Calculated band gaps of crystals of three elements

Using VASP and r2SCAN, we calculated the band gaps for 15 crystals of three elements, and the table shows the results. Before these calculations, the structures had been relaxed with r2SCAN+D3(BJ). Unlike the other properties, the mean atomic mass needs no calculation beyond simple arithmetic, since it comes straight from the formula.

| crystal | mean atomic mass (u) | band gap (eV) |
|---|---|---|
| Bi8Se3S (P3m1) | 161.73 | 0.0 |
| Bi8PSe3 (P3m1) | 161.64 | 0.0 |
| Bi2Te2Se (R-3m) | 150.43 | 0.5 |
| TaPtTe4 (P2/m) | 147.74 | 0.0 |
| W4Te5Se3 (Pm) | 134.19 | 0.0 |
| GaCuI4 (P2/m) | 106.81 | 0.0 |
| W2Se3S (Pm) | 106.11 | 1.1 |
| In4Se3S (C2/m) | 91.03 | 1.0 |
| TaMoS4 (Cm) | 67.52 | 0.0 |
| Ga2SeS (Imm2) | 62.62 | 1.7 |
| Ga2SeS (R3m) | 62.62 | 1.7 |
| P8Se11O (P1) | 56.62 | 2.0 |
| TiCl2F2 (Cmmm) | 31.35 | 1.5 |
| AlPS4 (I222) | 31.03 | 2.8 |
| AlB5N6 (P-62m) | 13.76 | 4.5 |

Look down the table and a trend appears: crystals whose band gap is larger usually have a mean atomic mass that is lower. Bi2Te2Se and TaMoS4 go against this trend. Bi2Te2Se has the larger band gap (0.5 eV against 0.0 eV), yet its mean atomic mass is higher, at 150.43 u against 67.52 u. Averaged over the 3 crystals that contain bismuth, the band gap is 0.2 eV. Averaged over all the others, it is 1.4 eV.